# Calculated degree of spin polarisation near the Fermi level, net spin moment per atom and formation energy of crystals of three elements

This page collects calculated degree of spin polarisation near the Fermi level, net spin moment per atom and formation energy for 12 crystals of three elements. The calculations used PBEsol as implemented in VASP. Only the mean atomic mass is not a calculated value. It is derived from the formula.

| crystal | mean atomic mass (u) | degree of spin polarisation (%) | net moment per atom (μB) | formation energy (eV/atom) |
|---|---|---|---|---|
| NbCoCu (Imma) | 71.8 | 5 | 0.1 | -0.009 |
| FePd2Rh (Heusler) | 92.9 | 6 | 0.9 | 0.195 |
| YMn2Si2 (I4/mmm) | 51.0 | 7 | 0.7 | -0.679 |
| CoIrMo (Imma) | 115.7 | 32 | 0.4 | 0.011 |
| Fe2NiPt2 (I4mm) | 112.1 | 33 | 1.3 | -0.051 |
| FeNi3Pt4 (P4mm) | 126.5 | 42 | 0.8 | -0.089 |
| MnFe2Pd3 (Pmmm) | 81.0 | 54 | 1.8 | -0.035 |
| Fe2Ni5Pd (Pmmm) | 63.9 | 61 | 1.2 | -0.057 |
| NdAuPb (P-3m1) | 182.8 | 65 | 1.3 | -0.545 |
| AlCoPt (half-Heusler) | 93.7 | 70 | 0.6 | -0.206 |
| Y3CrO6 (P-62m) | 41.5 | 99 | 0.3 | -2.966 |
| MgMoF6 (R-3) | 29.3 | 100 | 0.2 | -2.849 |

The degree of spin polarisation near the Fermi level is highest for MgMoF6 and lowest for NbCoCu, with values of 100 % and 5 %. The degree of spin polarisation near the Fermi level mostly runs against the formation energy. A crystal whose formation energy is higher usually has a lower degree of spin polarisation near the Fermi level. MnFe2Pd3 goes against this tendency. Its formation energy is higher than that of YMn2Si2 (-0.035 eV/atom against -0.679 eV/atom), yet its degree of spin polarisation near the Fermi level is higher (54 % against 7 %).